Here we look at 11 crystals that contain oxygen. Their mean nearest-neighbour distance, band gap and effective electron mass were calculated in SIESTA 5.4.2 with revPBE, and the table below shows the results.

```
crystal,mean nearest-neighbour distance (Å),band gap (eV),electron mass (mₑ)
CdSi2GeO7 (C2),1.730,2.5,0.36
Si3GeO8 (P2/m),1.815,3.0,0.43
WO3 (Cmcm),1.818,1.4,0.39
TiSi3O8 (P2/m),1.821,1.2,1.07
TiO2 (P6_222),1.828,3.3,1.20
Al2GaInO6 (Pm),1.900,2.1,0.28
Hf3SiO8 (Immm),1.940,2.6,0.72
ZnRh2O4 (spinel),2.058,0.9,0.52
MgRh2O4 (spinel),2.064,1.1,0.62
Ba2SrTi3O9 (P4mm),2.088,1.8,0.65
Ca4ZnO5 (I4/m),2.331,3.1,0.40
```

Knowing the effective electron mass of a crystal here tells you little about its mean nearest-neighbour distance, since the two show no clear connection. As for the mean nearest-neighbour distance, the two ends of the range are marked by Ca4ZnO5 with 2.331 Å and by CdSi2GeO7 with 1.730 Å.